Calculations with CHGNet 0.3.0 in the chgnet package were carried out for 14 crystals that contain lithium. The table gives the resulting mean nearest-neighbour distance, elastic constant C33, shear modulus and longitudinal speed of sound.

| crystal | structure | mean nearest-neighbour distance (Å) | C33 (GPa) | shear modulus (GPa) | longitudinal speed of sound (km/s) |
|---|---|---|---|---|---|
| LiInTe2 | I-42d | 2.78 | 35.05 | 1.81 | 2.7 |
| LiNbO3 | R-3 | 1.96 | 88.05 | 17.06 | 4.6 |
| Li2TiMoO6 | R3 | 1.90 | 89.59 | 23.99 | 5.1 |
| LiCrS2 | P-3m1 | 2.47 | 86.93 | 24.85 | 5.4 |
| Li2SnO2 | P-3m1 | 2.10 | 141.62 | 36.21 | 5.2 |
| Li4Co3RuO8 | R-3m | 2.01 | 140.64 | 40.91 | 5.5 |
| LiNbO3 | R3c | 1.94 | 171.28 | 43.13 | 5.8 |
| Li2NbVO6 | R3 | 1.88 | 140.56 | 44.22 | 5.8 |
| Li2NbBiO6 | R3 | 1.99 | 165.92 | 53.28 | 5.3 |
| LiTiO2 | P4/mmm | 1.99 | 421.19 | 54.33 | 7.4 |
| LiTaO3 | R3c | 1.96 | 211.50 | 64.30 | 5.2 |
| Li2NbVO6 | R-3 | 1.94 | 222.30 | 74.89 | 7.7 |
| Li2TaSbO6 | R-3 | 2.00 | 222.09 | 75.19 | 6.0 |
| Li2TaNbO6 | R-3 | 2.01 | 219.72 | 77.02 | 6.3 |

Of the crystals in the table, LiTiO2 has the highest elastic constant C33 at 421.19 GPa, and LiInTe2 the lowest at 35.05 GPa. Crystals with a higher elastic constant C33 tend to have a higher shear modulus as well, although the relation is not strict. The tendency does not hold for LiTiO2 and Li2TaNbO6: with 421.19 GPa the elastic constant C33 of LiTiO2 is higher than the 219.72 GPa of Li2TaNbO6, while the shear modulus of LiTiO2, 54.33 GPa, is lower than that of Li2TaNbO6, 77.02 GPa. Another exception is found for Li2SnO2 and Li2NbVO6 (R3). Although Li2SnO2 has the higher elastic constant C33, at 141.62 GPa against 140.56 GPa, its shear modulus of 36.21 GPa is lower than the 44.22 GPa obtained for Li2NbVO6 (R3).

The calculations give no indication of whether each of these crystals can be produced. Some of them have so far been described only in theory.